Calculations with vdW-DF-cx in VASP give the band gaps of the 14 crystals of three elements listed in the table below. A word on the structures: they were relaxed with PBEsol before the calculations reported here. The mean atomic mass in the table is not a result of the calculations. It follows directly from the formula.

```
crystal      structure  mean atomic mass (u)  band gap (eV)
Si3CO8             P-4                  18.7           6.40
Si3P2N2         P2_1/m                  24.9           0.00
Sc3AlN4           C2/m                  27.2           0.25
TiGeO4            Cmmm                  30.7           1.27
Si2GeC             R3m                  35.2           0.00
Si4Ge3C           Amm2                  42.8           0.00
GeSn3O8          P-4m2                  46.4           1.02
HfGeO4          P4/nbm                  52.5           3.85
Rb2Ni3S4          Fmmm                  52.8           0.75
ZrHfO4            Cmmm                  55.6           3.69
LuGaO3            C2/m                  58.5           3.01
MgNbMo2           P2/m                  77.3           0.00
ZrPdSn    half-Heusler                 105.5           0.49
TiAlW4            Cmmm                 135.0           0.00
```

Between the mean atomic mass and the band gap no clear relation can be seen in this table. HfGeO4 and Rb2Ni3S4 have nearly the same mean atomic mass, 52.5 u and 52.8 u, but clearly different band gap: 3.85 eV for HfGeO4 and 0.75 eV for Rb2Ni3S4.